## Crystals that contain fluorine: calculated band gap, maximum zone-centre phonon frequency without LO shift, electronic permittivity and volume per atom

For 16 crystals that contain fluorine, the band gap, maximum zone-centre phonon frequency without LO shift, electronic permittivity and volume per atom were calculated with PBEsol using VASP and are given below.

| crystal | structure | band gap (eV) | max. phonon at Γ, no LO shift (cm⁻¹) | electronic relative permittivity | volume per atom (Å³) |
|---|---|---|---|---|---|
| CsNaF2 | R-3m | 5.62 | 267.7 | 2.3 | 18.834 |
| SrIF | P4/nmm | 4.31 | 288.6 | 3.7 | 26.133 |
| LaSeF | P6_3/mmc | 1.56 | 307.3 | 6.6 | 20.447 |
| CaBrF | P4/nmm | 5.06 | 345.8 | 3.3 | 19.803 |
| SnF2 | rutile | 2.48 | 351.6 | 3.8 | 18.896 |
| AgBiF4 | Pmn2_1 | 2.06 | 396.9 | 3.6 | 14.166 |
| MgF2 | Pa-3 | 6.85 | 459.1 | 2.1 | 10.047 |
| BiOF | R-3m | 2.92 | 474.2 | 4.8 | 15.264 |
| ScOF | R-3m | 4.38 | 527.5 | 4.0 | 10.749 |
| LiF | wurtzite | 7.59 | 532.3 | 1.9 | 9.976 |
| Cs3AlF6 | Fm-3m | 6.48 | 555.9 | 2.3 | 19.562 |
| AlTlF4 | P4/mmm | 4.15 | 619.7 | 2.8 | 14.003 |
| MgF2 | P6_222 | 6.51 | 633.7 | 1.5 | 21.939 |
| ScF3 | R-3c | 6.23 | 637.3 | 2.3 | 16.245 |
| K2NiF6 | Fm-3m | 1.65 | 640.5 | 2.4 | 14.560 |
| NbAlF8 | Amm2 | 4.31 | 864.3 | 2.2 | 14.223 |

Among these crystals, the electronic permittivity is highest for LaSeF, at 6.6, and lowest for MgF2 (P6_222), at 1.5. As a tendency, the band gap is smaller for the crystals with a higher electronic permittivity. ScOF and K2NiF6 run against this tendency. The electronic permittivity is 4.0 for ScOF and 2.4 for K2NiF6, but the band gap of ScOF, 4.38 eV, is larger than that of K2NiF6, 1.65 eV.